Shear modulus and transverse speed of sound of crystals of space group P6_3/mmc: calculated values

The following table presents the shear modulus and transverse speed of sound of 16 crystals of space group P6_3/mmc, as calculated with PBEsol using the unnamed code.

| crystal | shear modulus (GPa) | transverse speed of sound (km/s) |
|---|---|---|
| Pt2Sn3 | 33 | 1.68 |
| Ag | 35 | 1.82 |
| Ag3Pt | 45 | 1.85 |
| Zr2RuB | 45 | 2.44 |
| CeNiAs | 54 | 2.57 |
| ThAl3 | 44 | 2.65 |
| CaLi2 | 8 | 2.76 |
| Ti2Zn | 49 | 2.93 |
| Zn2AlInO5 | 56 | 3.12 |
| ZnWN2 | 118 | 3.16 |
| Al3Rh | 56 | 3.34 |
| ScTi2N | 69 | 3.96 |
| Al3Co | 69 | 4.05 |
| TaB2 | 244 | 4.58 |
| Ti2SiN | 124 | 5.10 |
| AlN | 123 | 5.94 |

Among the crystals in the table, AlN has the highest transverse speed of sound, at 5.94 km/s, and Pt2Sn3 has the lowest transverse speed of sound, at 1.68 km/s. In general, the shear modulus tends to be higher where the transverse speed of sound is higher.

CaLi2 and Ag3Pt do not follow the tendency. The transverse speed of sound is 2.76 km/s for CaLi2 and 1.85 km/s for Ag3Pt, so higher for CaLi2, while the shear modulus of CaLi2 (8 GPa) is lower than that of Ag3Pt (45 GPa). A comparison of averages gives a mean transverse speed of sound of 4.54 km/s for the 4 crystals that contain nitrogen, against 2.82 km/s for all other entries.